**A table of volumes per atom for crystals of space group P321**

The table lists the calculated volumes per atom of 18 crystals of space group P321, obtained at the PBEsol level with VASP. The average atomic mass came from the formula alone, not from the calculations.

```json
[
  {"crystal": "Zr3Hf3O2", "mean atomic mass (u)": 105.1, "volume per atom (Å³)": 17.041},
  {"crystal": "Co7Rh3Ru2", "mean atomic mass (u)": 77.0, "volume per atom (Å³)": 11.665},
  {"crystal": "TaNbC2", "mean atomic mass (u)": 74.5, "volume per atom (Å³)": 11.919},
  {"crystal": "Ta5NbV2S12", "mean atomic mass (u)": 74.2, "volume per atom (Å³)": 16.970},
  {"crystal": "Ta3Nb2VN6", "mean atomic mass (u)": 72.0, "volume per atom (Å³)": 10.966},
  {"crystal": "Cs3Sb2Cl9", "mean atomic mass (u)": 68.7, "volume per atom (Å³)": 32.486},
  {"crystal": "TaVN2", "mean atomic mass (u)": 65.0, "volume per atom (Å³)": 10.259},
  {"crystal": "HfTiO2", "mean atomic mass (u)": 64.6, "volume per atom (Å³)": 11.182},
  {"crystal": "Si3Sn2C", "mean atomic mass (u)": 55.6, "volume per atom (Å³)": 19.881},
  {"crystal": "Co3Ni3N2", "mean atomic mass (u)": 47.6, "volume per atom (Å³)": 9.325},
  {"crystal": "Ba3TaGa3Si2O14", "mean atomic mass (u)": 47.1, "volume per atom (Å³)": 14.242},
  {"crystal": "InF3", "mean atomic mass (u)": 43.0, "volume per atom (Å³)": 17.800},
  {"crystal": "Ba3VGa3Si2O14", "mean atomic mass (u)": 41.4, "volume per atom (Å³)": 13.798},
  {"crystal": "LiIn2F6", "mean atomic mass (u)": 39.0, "volume per atom (Å³)": 13.940},
  {"crystal": "TiGeO4", "mean atomic mass (u)": 30.7, "volume per atom (Å³)": 19.402},
  {"crystal": "ZrSiO4", "mean atomic mass (u)": 30.6, "volume per atom (Å³)": 20.369},
  {"crystal": "Si3GeO8", "mean atomic mass (u)": 23.7, "volume per atom (Å³)": 16.322},
  {"crystal": "CaCO3", "mean atomic mass (u)": 20.0, "volume per atom (Å³)": 12.265}
]
```

No crystal in the table exceeded the volume per atom of Cs3Sb2Cl9, which came to 32.486 Å³, and none fell below the 9.325 Å³ of Co3Ni3N2. The volumes per atom did not follow the mean atomic masses in any evident way. Averaged over the 3 crystals that contain nitrogen, the volume per atom came to 10.183 Å³. For the others it was 16.619 Å³.

Whether every one of these crystals could be made was not something the calculations could answer. Some were known only on paper.